This table holds calculated values of static permittivity, minimum optical phonon frequency, effective hole mass and effective electron mass for 6 crystals of space group P4mm that contain oxygen. The calculations used PBE+D3(BJ) and were run in VASP.

```
crystal    static relative permittivity  min. optical phonon at Γ (cm⁻¹)  hole mass (mₑ)  electron mass (mₑ)
SrSnO2                               25                            143.2            0.64                0.45
LuScCl2O2                            39                             53.7            0.97                1.89
ZnPb3O4                              16                             28.6            1.93                0.45
CaSnO2                               14                            162.3            0.99                0.40
LiBiO2                               21                            217.8            0.72                0.61
TlSbO2                               19                             79.5            0.79                0.31
```

The table shows a tendency for the static permittivity to rise along with the effective electron mass. ZnPb3O4 and TlSbO2 go against this tendency. ZnPb3O4 has the larger effective electron mass (0.45 mₑ against 0.31 mₑ), yet its static permittivity, 16, is lower than that of TlSbO2, 19.